Sodium vacancies and their calculated outward shift of the neighbours and maximum shift of a host atom

The following data cover 9 sodium vacancies. For each crystal they give the outward shift of the neighbours and maximum shift of a host atom, calculated with MACE-MPA-0 in MACE 0.3.16.

| crystal | crystal structure | defect | mean outward shift of neighbours (Å) | max. shift of a host atom (Å) |
|---|---|---|---|---|
| Na2CaOF2 | P4/mmm | Na vacancy, cell of 23 atoms | 0.13 | 0.17 |
| NaMnAs | P4/nmm | Na vacancy, cell of 23 atoms | -0.04 | 0.12 |
| NaVO2 | R-3m | Na vacancy, +1.5% biaxial strain in the (001) plane, cell of 35 atoms | 0.06 | 0.08 |
| Na2AuAs | Cmcm | Na vacancy, cell of 31 atoms | -0.05 | 0.35 |
| NaCdP | P6_3mc | Na vacancy, cell of 23 atoms | -0.05 | 0.20 |
| Na2MoO4 | spinel | Na vacancy, cell of 27 atoms | 0.12 | 0.17 |
| NaNiO2 | C2/m | Na vacancy, cell of 35 atoms | 0.06 | 0.14 |
| NaH | rock salt | Na vacancy, cell of 53 atoms | 0.17 | 0.17 |
| NaS | P6_3/mmc | Na vacancy (site 1 of 2), +1% biaxial strain in the (0001) plane, cell of 31 atoms | 0.08 | 0.11 |

No systematic trend links the maximum shift of a host atom to the outward shift of the neighbours in this set. Averaged over the 4 crystals that contain oxygen, the outward shift of the neighbours is 0.09 Å. For the rest of the table the mean is 0.02 Å.